Collected here are the change in volume per atom and distance to the site's neighbours of 12 point defects in crystals that contain aluminium. None of the values is taken from experiment, since each was obtained in a PET-OMAD-S+D3(BJ) calculation with UPET.

```
crystal      crystal structure                      defect  change in volume (%)  mean distance to neighbours (Å)
Al2Te3                      R3                      25% Mg                 -0.97                           2.8100
Al5GaSb6                    Cm                    16.7% Te                  0.56                           2.7154
Al2GaInP4                P-4m2                    6.25% Bi                  2.51                           2.6085
AlGaIn2As4                 R3m  Hg-doped, cell of 32 atoms                  1.07                           2.5785
Al4As2PN                    Cm  Sb-doped, cell of 32 atoms                  2.08                           2.5650
AlGa2SbAs2                P3m1                      25% Zn                 -1.03                           2.5418
Al6InSb7                   R3m                    3.57% Si                 -0.74                           2.4417
AlInAsP                   P3m1  Ga-doped, cell of 36 atoms                 -0.03                           2.4310
AlGa3Sb2As2               Pmm2                      25% Ge                  0.28                           2.4187
Al2AsP                     R3m  Ge-doped, cell of 28 atoms                  0.53                           2.4031
MgAl2O4                 spinel                    3.12% Se                  2.56                           2.3698
LiAlO2                P4_12_12                    12.5% Mg                  2.30                           1.9808
```

At the upper end of the change in volume per atom values stands MgAl2O4 with 3.12% Se with 2.56 %, and at the lower end stands AlGa2SbAs2 with 25% Zn with -1.03 %. No evident connection between the distance to the site's neighbours and the change in volume per atom can be read from the table. For Al2GaInP4 with 6.25% Bi the distance to the site's neighbours is 2.6085 Å and for Hg-doped AlGaIn2As4 it is 2.5785 Å, so the two hardly differ, yet the change in volume per atom amounts to 2.51 % in the first case and 1.07 % in the second. For the 4 crystals that contain antimony, the mean change in volume per atom is -0.23 %, and for all other crystals in the table it is 1.26 %.